Formation energy, elastic constant C44 and Debye temperature across crystals of space group R3m

The table below lists the formation energy, elastic constant C44 and Debye temperature of 8 crystals of space group R3m, all calculated with PET-OMat-S in UPET 0.3.1.

| crystal | formation energy (eV/atom) | C44 (GPa) | elastic Debye temperature (K) |
|---|---|---|---|
| Ti4MoCN4 | -1.37 | 151 | 760.9 |
| Zr2FeRuSe2 | -0.57 | 78 | 385.9 |
| AlGa4Sb3P2 | -0.18 | 29 | 289.7 |
| ZnSiAsP | -0.10 | 36 | 309.5 |
| NiGeTeS | -0.07 | 38 | 266.5 |
| MnCo2Pd2 | 0.05 | 49 | 334.6 |
| Co2NiPd2 | 0.06 | 61 | 388.5 |
| NiCuRu2 | 0.15 | 86 | 437.7 |

Formation energy and Debye temperature don't follow each other in any obvious way here. The formation energy runs from -1.37 eV/atom for Ti4MoCN4 up to 0.15 eV/atom for NiCuRu2.